**Point defects in crystals that contain carbon: distance to the site's neighbours and change in volume per atom**

This table holds the distance to the site's neighbours and change in volume per atom of 14 point defects in crystals that contain carbon. The numbers come from SevenNet-0 calculations run in SevenNet 0.13.0.

| crystal | crystal structure | defect | mean distance to neighbours (Å) | change in volume (%) |
|---|---|---|---|---|
| Ca3Hf3Al2C2 | P-4m2 | 16.7% W | 2.165 | -1.97 |
| ZrHfCN | P3m1 | Mo-doped, cell of 36 atoms | 2.265 | -0.97 |
| HfTaAlC | P-3m1 | N-doped, cell of 32 atoms | 2.203 | -0.39 |
| Zr6CN3 | R3 | O-doped, cell of 30 atoms | 2.340 | -0.28 |
| Hf8CN4 | R-3m | O-doped, cell of 26 atoms | 2.280 | -0.27 |
| Si6GeC | R3m | Ga-doped, cell of 32 atoms | 2.307 | 0.26 |
| TaNb3CN3 | Pmm2 | 16.7% O | 2.289 | 0.30 |
| Nb2PC | P6_3/mmc | 12.5% As | 2.635 | 0.82 |
| Ti3GeC2 | P6_3/mmc | 5.56% Zr | 2.240 | 1.25 |
| VSi3C4 | P3m1 | B-doped, cell of 32 atoms | 2.000 | 1.63 |
| Nb2CN | Imm2 | 25% B | 2.317 | 2.52 |
| Nb2C | CdI2 type | Si-doped, cell of 27 atoms | 2.424 | 3.02 |
| SiC | R3m | 14.3% Sn | 2.113 | 7.83 |
| MoSiC2 | P3m1 | 16.7% P | 2.279 | 8.11 |

The distance to the site's neighbours is largest for Nb2PC with 12.5% As (2.635 Å) and smallest for B-doped VSi3C4 (2.000 Å). Knowing the distance to the site's neighbours of a crystal in this table does not help you guess its change in volume per atom. Similar distance to the site's neighbours does not mean similar change in volume per atom. Mo-doped ZrHfCN has 2.265 Å and MoSiC2 with 16.7% P has 2.279 Å. But the change in volume per atom is -0.97 % for Mo-doped ZrHfCN and 8.11 % for MoSiC2 with 16.7% P.